### Crystals of space group P-62m: density, minimum optical phonon frequency, shear modulus and elastic constant C13

This table holds 17 crystals of space group P-62m. The density, minimum optical phonon frequency, shear modulus and elastic constant C13 shown for each were calculated with PET-MAD-S 1.6 in UPET.

| crystal | density (g/cm³) | min. optical phonon at Γ (cm⁻¹) | shear modulus (GPa) | C13 (GPa) |
|---|---|---|---|---|
| Ta3V7C6 | 9.68 | 96.0 | 126 | 122 |
| ScIrAs | 10.54 | 46.4 | 65 | 109 |
| Ta2WN3 | 14.52 | 145.4 | 172 | 145 |
| Ga2InAu3C3 | 10.13 | 17.5 | 34 | 55 |
| ZrHf5N6 | 12.74 | 133.8 | 177 | 90 |
| Y3GeF5 | 4.54 | 83.8 | 23 | 28 |
| Ta5NbN6 | 13.09 | 152.8 | 179 | 118 |
| W2MoN3 | 13.85 | 30.4 | 123 | 230 |
| ScRuB | 6.69 | 112.9 | 96 | 93 |
| NaSrSb | 4.06 | 79.3 | 23 | 16 |
| Ca3Ag3AsP2 | 5.26 | 73.8 | 42 | 43 |
| Ga2InHg3C3 | 9.25 | 43.0 | 35 | 31 |
| Ti3In3Ir2 | 10.23 | 79.4 | 63 | 87 |
| Y3SiF5 | 4.11 | 74.3 | 25 | 8 |
| Na2V3TeS6 | 3.81 | 47.7 | 31 | 10 |
| HfRuC | 13.01 | 120.0 | 136 | 150 |
| ScIrSb | 10.48 | -60.3 | 40 | 99 |

The highest density in the table belongs to Ta2WN3 (14.52 g/cm³), the lowest to Na2V3TeS6 (3.81 g/cm³). Crystals with a higher density mostly have a higher elastic constant C13 as well. Among the exceptions I count ZrHf5N6 and Ta3V7C6. Here the crystal with the higher density, ZrHf5N6 (12.74 g/cm³ against 9.68 g/cm³), has the lower elastic constant C13 (90 GPa against 122 GPa). A word on reading the phonon frequencies below: any negative value is really an imaginary frequency shown with a minus sign. Such a frequency means that the structure is not stable in this form. Calculations of this kind do not tell us whether all of these crystals can be made, and some of them exist only on paper.